## Ionisation energy and minimum direct gap in a set of sheets that contain sulfur

Listed here are 14 sheets that contain sulfur together with their ionisation energy and minimum direct gap, each value having been calculated at the r2SCAN+D3(BJ) level in VASP. The crystal structures used in these calculations had previously been relaxed with PBE+D3(BJ).

| crystal | form | ionisation energy (eV) | minimum direct gap (eV) |
|---|---|---|---|
| Sb4Se3S3 | 2 layers | 5.348 | 1.273 |
| ZnPS3 | 3 layers | 6.286 | 2.797 |
| GeS2 | 4 layers | 5.908 | 1.830 |
| Al2SeS | 2 layers | 6.062 | 2.922 |
| Sb2Te2S | 2 layers | 4.920 | 0.467 |
| Sb4Te4SeS | 2 layers | 4.819 | 0.590 |
| In2S3 | 3 layers | 7.012 | 1.168 |
| Sb4Te3S3 | single layer | 5.342 | 1.062 |
| SnS2 | turned 180°, S over S | 7.051 | 2.040 |
| Bi2S3 | 2 layers | 5.715 | 1.747 |
| Bi2S2O | 2 layers | 5.136 | 0.846 |
| InS | single layer | 6.698 | 2.446 |
| Sn3Se2S4 | single layer | 6.451 | 1.269 |
| LaBiS2O | single layer | 5.282 | 1.131 |

The ionisation energy is highest for SnS2, with 7.051 eV, and lowest for Sb4Te4SeS, with 4.819 eV. As a rule, those crystals whose ionisation energy is higher also have a minimum direct gap that is larger.

An exception is In2S3 compared with GeS2. Its ionisation energy is higher: 7.012 eV versus 5.908 eV. Its minimum direct gap is smaller: 1.168 eV versus 1.830 eV. The 3 crystals that contain tellurium have a mean ionisation energy of 5.027 eV, compared with 6.086 eV for the others.